A comparison of density of states near the Fermi level and Fermi velocity across crystals of space group Cmmm

For 10 crystals of space group Cmmm, we collect here the density of states near the Fermi level and Fermi velocity as obtained from LDA calculations carried out in SIESTA 5.4.2. All calculations start from crystal structures that were first relaxed with PBEsol. The column for mean atomic mass is derived from the chemical formula rather than from the calculations.

```
crystal,DOS within 0.2 eV of the Fermi level (states/eV per atom),mean atomic mass (u),mean Fermi velocity (×10⁵ m/s)
Fe3Pd,1.1,68.49,2.4
FeNi2Pt,1.1,92.08,2.8
Fe2CoPt,1.0,91.43,2.9
TiNb,1.7,70.39,3.7
NbMn,1.1,73.92,3.7
TiNbGe2,0.5,71.51,4.1
Fe2PdPt,0.7,103.30,4.3
TiSi,0.5,37.98,4.4
CrMo,0.8,73.97,5.6
WMo,0.5,139.90,7.8
```

In terms of Fermi velocity, the table spans from Fe3Pd, at 2.4 ×10⁵ m/s, up to WMo, at 7.8 ×10⁵ m/s. On the whole, the Fermi velocity is lower where the density of states near the Fermi level is higher, although the trend is not strict. An example of an exception is provided by CrMo and TiNbGe2. The density of states near the Fermi level is higher for CrMo (0.8 states/eV per atom) than for TiNbGe2 (0.5 states/eV per atom), but the Fermi velocity is higher for CrMo, at 5.6 ×10⁵ m/s against 4.1 ×10⁵ m/s. For the 4 entries that contain iron, the mean Fermi velocity comes to 3.1 ×10⁵ m/s. The other entries average 4.9 ×10⁵ m/s.